### Results for crystals that contain selenium: bulk modulus and density

The following table holds 11 crystals that contain selenium together with their bulk modulus and density, all calculated by me with PBE+D3(BJ) in VASP.

```
crystal      structure  bulk modulus (GPa)  density (g/cm³)
TaMoSe4          P-6m2               52.80            8.069
Hf2Se3S          P-3m1               37.14            7.363
HfSeS             P2/m               38.12            6.985
PtSnSe2S2           Pm               45.68            6.977
VSe2         CdI2 type               40.70            6.157
NbSbSe4           P2/m               39.05            6.096
Sb2TeSeS          P2/m               37.72            5.918
GaIn3Te2Se2       P3m1               25.75            5.587
GaSe               R3m               31.39            5.056
GaIn3Se2S2        P3m1               29.02            4.984
Al4Se3S           P3m1               31.53            3.303
```

In most cases, the crystal with the higher density also has the higher bulk modulus. Not every pair follows this. For Hf2Se3S the density is 7.363 g/cm³ and for VSe2 it is 6.157 g/cm³, so Hf2Se3S has the higher density, yet the bulk modulus of Hf2Se3S, 37.14 GPa, is lower than that of VSe2, 40.70 GPa.

A further exception is GaIn3Te2Se2 against Al4Se3S: GaIn3Te2Se2 has the higher density (5.587 g/cm³ versus 3.303 g/cm³), but its bulk modulus is lower, at 25.75 GPa compared with 31.53 GPa. Of the crystals in the table, 3 contain gallium. Their mean bulk modulus is 28.72 GPa, against 40.34 GPa for the remaining ones. Among these crystals, the bulk modulus of TaMoSe4 is highest, at 52.80 GPa, while that of GaIn3Te2Se2 is lowest, at 25.75 GPa.